## Crystals of space group R-3m: effective electron mass and maximum zone-centre phonon frequency without LO shift

Listed are 10 crystals of space group R-3m together with their effective electron mass and maximum zone-centre phonon frequency without LO shift. The numbers come from calculations with PBEsol, run in SIESTA 5.4.2.

```
crystal  electron mass (mₑ)  max. phonon at Γ, no LO shift (cm⁻¹)
RbICl2                1.022                                 255.8
MgZnSe2               0.213                                 272.2
KLuS2                 0.478                                 283.2
LiInS2                0.448                                 319.9
GaCuS2                0.309                                 429.9
LiGaO2                0.387                                 560.6
Li4IN                 0.375                                 658.2
CuRhO2                0.493                                 689.1
AgHF2                 0.559                                1710.1
NaHF2                 0.621                                1815.7
```

Knowing the maximum zone-centre phonon frequency without LO shift of a crystal here tells you little about its effective electron mass, because the two do not track each other in any clear way.